Computed values of band gap and effective electron mass for crystals that contain fluorine

Calculated values of the band gap and effective electron mass are given below for 10 crystals that contain fluorine. They were obtained with r2SCAN, using the unnamed plane-wave code. The geometries had been obtained in advance by relaxation with PBEsol. No calculation enters the mean atomic mass, which is fixed by the formula of each crystal.

| crystal | structure | mean atomic mass (u) | band gap (eV) | electron mass (mₑ) |
|---|---|---|---|---|
| Sr2CaF6 | Immm | 36.6 | 7.74 | 0.54 |
| Ba2SrF6 | P-3m1 | 52.9 | 7.45 | 0.51 |
| Sr2ClF3 | R3m | 44.6 | 6.64 | 0.52 |
| Ba2ClF3 | R3m | 61.2 | 6.63 | 0.52 |
| Pb2ClF3 | R3m | 84.5 | 4.38 | 0.85 |
| In2Pb3O5F2 | I4/mmm | 80.8 | 2.30 | 0.50 |
| Na4AgBr2F3 | Immm | 41.7 | 2.17 | 0.57 |
| MnNiF4 | Cmmm | 31.6 | 1.71 | 2.46 |
| Li3Ag2F5 | Immm | 33.2 | 1.35 | 0.95 |
| Tl2Pb3O5F2 | I4/mmm | 95.7 | 0.58 | 0.32 |

- Among the crystals listed, Sr2CaF6 has the largest band gap, at 7.74 eV, whereas the smallest band gap, 0.58 eV, belongs to Tl2Pb3O5F2.
- For these crystals, knowledge of the band gap gives no clear indication of the effective electron mass.
- A mean band gap of 7.28 eV is obtained for the 3 crystals that contain strontium, as compared with 2.73 eV for the others.